Here we consider 15 crystals that contain iron and report their band gap on the k-point mesh and maximum atomic spin moment, which were calculated at the r2SCAN level with VASP 6.6.1. All calculations start from crystal structures that were first relaxed with PBE+U. Zero stands for any gap under 0.1 eV.

```
crystal	structure	gap on the k-point mesh (eV)	max. spin moment of an atom (μB)
Cs2TlFeF6	Fm-3m	2.2	4.3
LaFeO3	R-3c	1.9	4.0
Cs5FeCo2O6	I-42d	1.5	3.8
Fe3AgF10	Cc	1.5	4.2
K5FeCo2O6	I-42d	1.3	3.8
Cs3FeNi2F9	P6_3/mmc	0.9	3.7
Mn2FeSbO6	P2_1/c	0.6	4.5
Cs4SrFe3F12	R-3m	0.6	3.7
VFeCuO4	C222_1	0.5	3.6
Nb2CdFeO7	Ima2	0.2	3.7
V7FeO12F4	Amm2	0.0	4.1
CsFe2P6O18	Cm	0.0	4.0
K3Fe2NiF9	P4/mmm	0.0	3.7
Rb2Zn4Fe2O7	P4_2/mnm	0.0	3.5
Mn4GaFeO7	P6_3/mmc	0.0	4.5
```

Within this table, the band gap on the k-point mesh and the maximum atomic spin moment show no clear relation to each other.